Calculated minimum direct gaps across crystals of space group P3m1

Calculations with WC in Quantum ESPRESSO 7.5 supplied the minimum direct gaps shown here for 13 crystals of space group P3m1. Structures used here were relaxed beforehand with PBEsol. Unlike the other columns, the mean atomic mass comes directly from the formula, not from calculation.

```
crystal    mean atomic mass (u)  minimum direct gap (eV)
Si3GeO8                      24                    4.808
YScO3                        36                    4.046
GaAl3N4                      26                    3.240
YInO3                        50                    1.970
MgZnO2                       30                    1.675
YSc2In3N6                    51                    1.606
Zn4SeS3                      55                    1.491
ScBiO3                       60                    1.339
YSc2Ga3N6                    39                    1.305
HgSnS2                       96                    0.983
MgZn5O6                      37                    0.918
Al2SbAs                      63                    0.240
Ge2SnSe2S                    76                    0.198
```

Values of minimum direct gap range from 0.198 eV for Ge2SnSe2S up to 4.808 eV for Si3GeO8. In general, a higher mean atomic mass goes with a smaller minimum direct gap in this table. For Zn4SeS3 (mean atomic mass 55 u, minimum direct gap 1.491 eV) and MgZn5O6 (mean atomic mass 37 u, minimum direct gap 0.918 eV), the tendency fails: the higher mean atomic mass belongs to Zn4SeS3, yet its minimum direct gap is larger. Crystals that contain sulfur, 3 in all, reach a mean minimum direct gap of 0.891 eV. The remaining ones come to 2.115 eV.